### Point defects in crystals that contain oxygen, maximum shift of a host atom, outward shift of the neighbours, defect formation energy and gap between filled and empty levels

Table of maximum shift of a host atom, outward shift of the neighbours, defect formation energy and gap between filled and empty levels for 8 point defects in crystals that contain oxygen. The calculations were done in VASP with LDA.

```
crystal     crystal structure                                                   defect  max. shift of a host atom (Å)  mean outward shift of neighbours (Å)  defect formation energy (eV)  gap between filled and empty levels (eV)
WO3                   P-42_1m                              W vacancy, cell of 31 atoms                           2.33                                 -0.35                         3.436                                     0.094
GePbO4                 Pmn2_1                      Ge-on-Pb antisite, cell of 24 atoms                           0.35                                 -0.19                        -2.474                                     0.101
Zn3CdO4                  P3m1                      Zn-on-Cd antisite, cell of 32 atoms                           0.24                                 -0.17                        -1.226                                     0.282
MgZn2CdO4                P3m1                      Zn-on-Cd antisite, cell of 32 atoms                           0.23                                 -0.17                        -1.212                                     0.709
YNbO4                    P2_1  O vacancy (next to 2 Nb, 4 O and 2 Y), cell of 23 atoms                           0.20                                 -0.05                         5.861                                     0.094
Li2MnO3                  C2/m               Li vacancy (site 3 of 3), cell of 35 atoms                           0.10                                  0.04                         4.282                                     0.000
Mg2AlGa3O8               Imm2                             Mg vacancy, cell of 27 atoms                           0.12                                  0.09                         9.463                                     0.000
ScAlO3                    R-3                             Sc vacancy, cell of 39 atoms                           0.21                                  0.13                        13.377                                     0.000
```

There is a general tendency for a larger gap between filled and empty levels to come with a lower defect formation energy. The Zn-on-Cd antisite in MgZn2CdO4 and the Ge-on-Pb antisite in GePbO4 don't fit this. The gap between filled and empty levels of the Zn-on-Cd antisite in MgZn2CdO4 is larger (0.709 eV vs. 0.101 eV), but its defect formation energy of -1.212 eV is higher than the -2.474 eV of the Ge-on-Pb antisite in GePbO4.